Maximum zone-centre phonon frequency without LO shift and mean nearest-neighbour distance across a set of crystals that contain zirconium

We calculated the maximum zone-centre phonon frequency without LO shift and mean nearest-neighbour distance of 6 crystals that contain zirconium with optB88-vdW, running the calculations in VASP. The table gathers the results. Unlike the other values, the mean atomic mass is simply worked out from the formula of each crystal.

| crystal | max. phonon at Γ, no LO shift (cm⁻¹) | mean nearest-neighbour distance (Å) | mean atomic mass (u) |
|---|---|---|---|
| ZrO2 (P4_2/nmc) | 632.5 | 2.085 | 41.07 |
| ZrTiN2 (P4/mmm) | 560.3 | 2.218 | 41.78 |
| ZrN (rock salt) | 482.7 | 2.298 | 52.62 |
| ZrPtSi (half-Heusler) | 253.2 | 2.658 | 104.80 |
| ZrRu (CsCl type) | 180.3 | 2.829 | 96.15 |
| ZrRh (CsCl type) | 153.5 | 2.850 | 97.07 |

Ranking the table by mean nearest-neighbour distance gives the reverse of the sequence you get by ranking it by maximum zone-centre phonon frequency without LO shift, with no crystal out of place. The highest maximum zone-centre phonon frequency without LO shift belongs to ZrO2 (632.5 cm⁻¹), the lowest to ZrRh (153.5 cm⁻¹).